## Table of effective hole mass and minimum direct gap for crystals of space group P-6m2 that contain oxygen

This table contains 7 crystals of space group P-6m2 that contain oxygen with their effective hole mass and minimum direct gap, calculated with r2SCAN in GPAW 26.7.0.

| crystal | hole mass (mₑ) | minimum direct gap (eV) |
|---|---|---|
| CsPbHCO3 | 0.19 | 1.48 |
| HfAg2PbO4 | 0.63 | 0.73 |
| Sc2ZnGeO6 | 1.07 | 0.54 |
| Ca3ZnO4 | 2.03 | 2.84 |
| CsCa4AsO3 | 2.15 | 2.23 |
| Mg5ZnO6 | 2.96 | 3.50 |
| Ca5ZnO6 | 3.69 | 3.01 |

Minimum direct gap: maximum 3.50 eV for Mg5ZnO6, minimum 0.54 eV for Sc2ZnGeO6. In most cases, the larger the effective hole mass, the larger the minimum direct gap.

One exception: effective hole mass is 1.07 mₑ for Sc2ZnGeO6 and 0.19 mₑ for CsPbHCO3, while minimum direct gap is 0.54 eV for Sc2ZnGeO6 and 1.48 eV for CsPbHCO3, so the minimum direct gap of Sc2ZnGeO6 is smaller despite its larger effective hole mass. For the 3 entries that contain calcium, the mean minimum direct gap is 2.69 eV. It is 1.56 eV for all other entries.